**Surface energy, net spin moment per atom and density of states near the Fermi level for a set of films that contain cobalt**

Here you find 6 films that contain cobalt. For each of them, the surface energy, net spin moment per atom and density of states near the Fermi level were calculated with PBEsol in VASP 6.6.1, and the table shows the results.

```
crystal           crystal structure    film  surface energy (J/m²)  net moment per atom (μB)  DOS within 0.2 eV of the Fermi level (states/eV per atom)
FeCo2Ni3(110)                  P4mm   6.9 Å                  2.740                      1.36                                                      1.253
CoAgIr(100)                    Imm2   5.4 Å                  2.347                      1.05                                                      1.200
Co4Pd3(100)                    C2/m  15.6 Å                  2.262                      1.17                                                      1.036
CoCu4(100)                     C2/m   7.3 Å                  2.059                      0.30                                                      0.875
MnBe2Co(110)                Heusler   5.6 Å                  2.942                      0.89                                                      0.677
La2Co2Se2O3(100)             I4/mmm   6.0 Å                  0.887                      0.44                                                      0.490
```

With 1.36 μB, the net spin moment per atom of FeCo2Ni3(110) is the largest in this table. The net spin moment per atom of CoCu4(100), 0.30 μB, is the smallest. The net spin moment per atom and the density of states near the Fermi level tend to move together in this table, although not every pair of crystals follows the pattern. One exception is Co4Pd3(100), whose net spin moment per atom of 1.17 μB is larger than the 1.05 μB of CoAgIr(100), whilst its density of states near the Fermi level, 1.036 states/eV per atom, is lower than 1.200 states/eV per atom.